### Maximum atomic spin moments of crystals of space group Cm

We calculated the maximum atomic spin moments of 10 crystals of space group Cm with r2SCAN+rVV10, running the calculations in VASP 6.6.1. The table gathers the results. The geometry of each crystal comes from an earlier relaxation with PBEsol, a separate method. The mean atomic mass in the table is not a result of the calculations. It follows directly from the chemical formula.

```
crystal     mean atomic mass (u)  max. spin moment of an atom (μB)
TiCrCN                        31                              2.29
Mn2PCl                        44                              3.78
CoNiPt2                      127                              2.08
Mn2NCl                        40                              3.74
Hf2TiNbO8                     52                              0.46
GdAl2GaO6                     38                              6.75
Mn4AlPd2Bi                    84                              3.84
Hf2TiVO8                      49                              0.99
Zn2CuO3                       40                              0.62
Mn2TeS                        67                              4.08
```

- Plotting mean atomic mass against maximum atomic spin moment for these crystals would give no clear trend.
- Group the crystals by whether they contain titanium. The 3 that do have a mean maximum atomic spin moment of 1.25 μB, the others one of 3.56 μB.
- A close match in maximum atomic spin moment does not mean a close match in mean atomic mass. With 3.78 μB and 3.84 μB, Mn2PCl and Mn4AlPd2Bi are nearly equal in maximum atomic spin moment, yet their mean atomic mass is 44 u and 84 u.
- For maximum atomic spin moment, the table runs from 0.46 μB for Hf2TiNbO8 up to 6.75 μB for GdAl2GaO6.